We calculated degree of spin polarisation near the Fermi level, net spin moment per atom and mean nearest-neighbour distance for 10 crystals that contain palladium with PBEsol, running VASP 6.6.1. The values follow.

```
crystal,structure,degree of spin polarisation (%),net moment per atom (μB),mean nearest-neighbour distance (Å)
FeCo6Pd,Pmm2,67,1.58,2.4387
Co3Pd,C2/m,72,1.36,2.4400
CoNi6Pd,Pmm2,78,0.74,2.4428
Co2Pd,Immm,75,1.25,2.4861
Fe2CoPd,P3m1,67,1.82,2.4926
CoPd,Pmmn,76,1.06,2.4991
FeNi2Pd,P4/mmm,62,1.15,2.5495
Ni3Pd2Pt3,P4mm,46,0.42,2.5715
CeGa2Pd2,P4/nmm,47,0.14,2.6230
MnPd5,Cmmm,13,0.81,2.7074
```

Where the mean nearest-neighbour distance is larger, the degree of spin polarisation near the Fermi level is mostly lower. CoPd and FeCo6Pd go against this tendency. The mean nearest-neighbour distance of CoPd is 2.4991 Å and that of FeCo6Pd is 2.4387 Å, but the degree of spin polarisation near the Fermi level of CoPd, 76 %, is higher than that of FeCo6Pd, 67 %. At the ends of the mean nearest-neighbour distance range stand FeCo6Pd, with 2.4387 Å, and MnPd5, with 2.7074 Å.